# Calculated net spin moment per atom, minimum optical phonon frequency and maximum zone-centre phonon frequency without LO shift of crystals that contain silicon

The net spin moment per atom, minimum optical phonon frequency and maximum zone-centre phonon frequency without LO shift of 16 crystals that contain silicon were calculated with PBEsol by means of the unnamed code. The values are reported in the table below.

| crystal | net moment per atom (μB) | min. optical phonon at Γ (cm⁻¹) | max. phonon at Γ, no LO shift (cm⁻¹) |
|---|---|---|---|
| CrSi2 (fluorite) | 0.8 | 252 | 325.9 |
| FeCoRuSi (F-43m) | 1.1 | 236 | 314.0 |
| FeRu2Si (Heusler) | 0.9 | 226 | 306.0 |
| Fe2Si (P-3m1) | 0.7 | 225 | 372.8 |
| MnFePdSi (F-43m) | 1.2 | 213 | 274.1 |
| MnCoOsSi (F-43m) | 1.0 | 199 | 312.1 |
| VSiO4 (I4_1md) | 0.2 | 195 | 853.8 |
| Mn2SiGe (P2_1) | 0.5 | 155 | 450.7 |
| SmMn2Si2 (I4/mmm) | 1.8 | 153 | 389.6 |
| Mn3Si (P6_3/mmc) | 1.0 | 143 | 385.9 |
| ThCo2Si2 (I4/mmm) | 0.2 | 143 | 384.4 |
| ThMn2Si2 (I4/mmm) | 0.7 | 141 | 388.0 |
| YMnSi (P4/nmm) | 0.6 | 130 | 365.3 |
| TiCrSiC3 (P3m1) | 0.3 | 82 | 762.9 |
| Sr2MnSiO6 (P-3m1) | 0.3 | -56 | 772.0 |
| La2Fe3Ru3Si4 (P2/m) | 0.3 | -73 | 449.7 |

The maximum zone-centre phonon frequency without LO shift and the net spin moment per atom are broadly related in the opposite sense, a higher maximum zone-centre phonon frequency without LO shift usually going with a smaller net spin moment per atom. The tendency does not hold for SmMn2Si2 and CrSi2. Here SmMn2Si2 has the higher maximum zone-centre phonon frequency without LO shift (389.6 cm⁻¹, against 325.9 cm⁻¹ for CrSi2), but its net spin moment per atom, 1.8 μB, is larger than the 0.8 μB found for CrSi2. A further exception is provided by Mn2SiGe and ThCo2Si2. The higher maximum zone-centre phonon frequency without LO shift is found for Mn2SiGe (450.7 cm⁻¹ against 384.4 cm⁻¹), yet its net spin moment per atom of 0.5 μB is larger than the 0.2 μB obtained for ThCo2Si2. Although SmMn2Si2 and Mn3Si hardly differ in the maximum zone-centre phonon frequency without LO shift, at 389.6 cm⁻¹ and 385.9 cm⁻¹, a clear difference is seen in the net spin moment per atom, at 1.8 μB and 1.0 μB.

A negative entry in the table of phonon frequencies is to be read as an imaginary frequency. Where one occurs, the structure is not stable in this form.